# Computed effective electron mass and minimum direct gap of selected crystals that contain sulfur

Using SIESTA 5.4.2 with LDA, the effective electron mass and minimum direct gap of 8 crystals that contain sulfur were calculated, and they are listed in the following table. The crystal structures had been relaxed with rVV10 before these calculations.

```
crystal	electron mass (mₑ)	minimum direct gap (eV)
GeSb2Te2S2 (R3m)	0.2	0.7
GeBi2Sb2S7 (P3m1)	0.2	0.4
Sn2SeS (Amm2)	0.2	0.5
GeSnSb4S8 (R-3m)	0.2	0.4
CdSn5S6 (Pm)	0.3	0.8
In2SiS3 (P-1)	0.4	1.7
MoS2 (P6_3/mmc)	0.7	1.6
WMo3S12 (Pm)	2.4	0.9
```

The effective electron mass and the minimum direct gap tend to rise together: a larger effective electron mass usually goes with a larger minimum direct gap. An exception is WMo3S12, whose effective electron mass of 2.4 mₑ is larger than that of In2SiS3 (0.4 mₑ), while its minimum direct gap, 0.9 eV, is smaller than that of In2SiS3, 1.7 eV.